Bulk modulus and band gap of crystals that contain carbon, calculated values

Calculations with optB88-vdW in VASP supply the bulk modulus and band gap of the 9 crystals that contain carbon shown below.

```
crystal            bulk modulus (GPa)  band gap (eV)
CO2 (Pa-3)                      13.20          6.748
CO2 (Cmce)                      12.18          6.492
GeCO4 (I-4)                     64.84          4.135
CS2 (rutile)                     6.94          2.685
HfC (zinc blende)              161.21          0.307
TaC (zinc blende)              225.61          0.000
TaC (rock salt)                324.98          0.000
V2CN (P-6m2)                   256.69          0.000
HfC (rock salt)                243.47          0.000
```

The mean band gap is 5.792 eV for the 3 crystals that contain oxygen, as against 0.499 eV for the rest of the table. As a rule, the band gap and the bulk modulus move in opposite directions in this table, although individual crystals may depart from this. An exception is found in CO2 (Pa-3) and CS2. The band gap of CO2 (Pa-3) is larger (6.748 eV against 2.685 eV), but its bulk modulus, at 13.20 GPa, is higher than that of CS2, at 6.94 GPa.